### Crystals that contain lead: calculated band gaps

For 16 crystals that contain lead, the band gaps were calculated with PBE using SIESTA 5.4.2, and the values are given below. Relaxation of the crystal structures was carried out earlier with PBEsol. Unlike the other columns, the mean atomic mass follows directly from the formula.

```
crystal,structure,band gap (eV),mean atomic mass (u)
Sr2ZrPbO6,Fm-3m,2.569,57.0
BaNb2PbO6,P4mm,0.000,62.6
SrTi2PbO6,I-42m,1.894,48.7
PbSO4,Pmn2_1,4.139,50.5
Si3Pb3N8,R3,0.324,58.4
CdPbSeS,R3m,0.986,107.7
Au4SiPbP4,Amm2,0.000,114.7
Ba2ZrPbO6,P4/mmm,0.428,66.9
NbPb2SbO6,P4/mmm,0.000,72.5
HfTiSnPbO6,F-43m,2.104,64.8
HfNbPb2O6,P4/mmm,0.000,78.2
Ge9Pb,R3m,0.000,86.1
ZrTi2Pb3O9,P4mm,1.627,63.5
MgZr2PbO6,Pmm2,2.817,51.0
Ti2SnPbO6,P4/mmm,1.012,51.8
CdPb2TeSe2,Imm2,0.198,135.4
```

A clear difference in band gap is found between MgZr2PbO6 (2.817 eV) and Ti2SnPbO6 (1.012 eV), despite a nearly identical mean atomic mass of 51.0 u and 51.8 u. Where the mean atomic mass is higher, the band gap is mostly smaller. Against the trend, a higher mean atomic mass is found for CdPbSeS than for BaNb2PbO6 (107.7 u and 62.6 u), whereas the band gap of CdPbSeS is larger: 0.986 eV, compared with 0.000 eV. For the 3 entries that contain niobium, the mean band gap comes to 0.000 eV. The other entries give a mean of 1.392 eV.